Maximum atomic spin moment and formation energy of crystals that contain cobalt

For 16 crystals that contain cobalt, the maximum atomic spin moment and formation energy given below were obtained from PBE+U calculations carried out in VASP 6.6.1.

| crystal | max. spin moment of an atom (μB) | formation energy (eV/atom) |
|---|---|---|
| CoAgGe2O6 (C2/c) | 3.07 | −1.57 |
| K2LiCo3F12 (C2/m) | 3.26 | −2.56 |
| Ba2CoO3F (Cmme) | 2.90 | −2.69 |
| CoNiCuF6 (P4_2nm) | 2.78 | −2.16 |
| RbCoMo2O8 (C2/m) | 3.14 | −1.95 |
| CoAgAs2O7 (P2_1) | 2.69 | −1.37 |
| Eu2Co12Ni5 (R-3m) | 6.71 | 0.06 |
| CdCoC2O6 (R-3) | 2.75 | −1.72 |
| Tl4CoF7 (I-4m2) | 3.25 | −2.02 |
| Mg3FeCoO6 (R-3c) | 4.20 | −2.15 |
| RbLiCoO2 (Cccm) | 2.57 | −1.54 |
| EuCo6Ge6 (Cmcm) | 6.66 | −0.24 |
| Co2Ag14O9 (P-3) | 2.63 | −0.34 |
| BaCoPO5 (C2) | 2.93 | −2.57 |
| MgCr8Co3O16 (P-4m2) | 2.95 | −2.26 |
| ScCo2BiO6 (R3) | 2.95 | −1.95 |

The maximum atomic spin moment shows no systematic dependence on the formation energy for these crystals. Separating the 11 crystals that contain oxygen from the others gives mean maximum atomic spin moments of 2.98 μB and 4.53 μB, respectively. With 6.71 μB, Eu2Co12Ni5 has the largest maximum atomic spin moment of all entries, whereas the maximum atomic spin moment of RbLiCoO2, 2.57 μB, is the smallest.